The table lists the gap between filled and empty levels, distance to the site's neighbours and change in volume per atom of 18 point defects in crystals that contain oxygen, calculated with r2SCAN in the unnamed plane-wave code.

| crystal | crystal structure | defect | gap between filled and empty levels (eV) | mean distance to neighbours (Å) | change in volume (%) |
|---|---|---|---|---|---|
| ScFeBi2O6 | R3 | 4.17% Cl | 0.00 | 2.88 | 10.96 |
| SnO2 | P4_2/mnm | As-doped, cell of 24 atoms | 0.32 | 2.44 | 6.98 |
| BaLa2PdO5 | P4/mbm | Cl-doped, cell of 36 atoms | 0.91 | 2.33 | 3.57 |
| NiO | rock salt | 3.7% Au | 0.00 | 2.30 | 1.54 |
| Al2O3 | R-3c | Hg-doped, cell of 70 atoms | 0.00 | 2.19 | 2.21 |
| Mg2ZnO3 | P-3m1 | Li-doped, cell of 54 atoms | 0.00 | 2.16 | −0.55 |
| Ga2O3 | Ia-3 | H-doped, cell of 40 atoms | 0.00 | 2.11 | 1.58 |
| ZrTi2Pb3O9 | Pmm2 | N-doped, cell of 30 atoms | 0.00 | 2.09 | −0.04 |
| Ta2O5 | Cmmm | 8.33% Bi | 2.13 | 2.07 | 1.22 |
| LaAlO3 | R-3c | Mo-doped, cell of 40 atoms | 1.94 | 2.05 | 3.03 |
| MgO | wurtzite | 6.25% N | 1.43 | 2.05 | 0.50 |
| ZrO2 | P4_2/nmc | Sn-doped, cell of 48 atoms | 4.65 | 2.02 | 0.44 |
| TiNiO3 | R-3 | Cr-doped, cell of 40 atoms | 0.00 | 2.00 | 0.06 |
| AlGa2InO6 | R3 | Ge-doped, cell of 40 atoms | 0.00 | 1.99 | 1.17 |
| GaInO3 | P6_3/mmc | 25% Al | 2.26 | 1.89 | −1.36 |
| MgBi2O6 | P4_2/mnm | 12.5% As | 0.05 | 1.88 | −3.26 |
| Ni2SiO4 | spinel | As-doped, cell of 56 atoms | 0.69 | 1.83 | 1.49 |
| CaZnC2O6 | R-3 | B-doped, cell of 40 atoms | 0.16 | 1.36 | 0.38 |

The change in volume per atom and the distance to the site's neighbours tend to increase together across the table. The tendency does not hold for As-doped Ni2SiO4 and Li-doped Mg2ZnO3: the change in volume per atom of As-doped Ni2SiO4 is larger (1.49 % against −0.55 %), but its distance to the site's neighbours, 1.83 Å, is smaller than that of Li-doped Mg2ZnO3, 2.16 Å. No crystal in the table exceeds the distance to the site's neighbours of ScFeBi2O6 with 4.17% Cl (2.88 Å), and none falls below that of B-doped CaZnC2O6 (1.36 Å).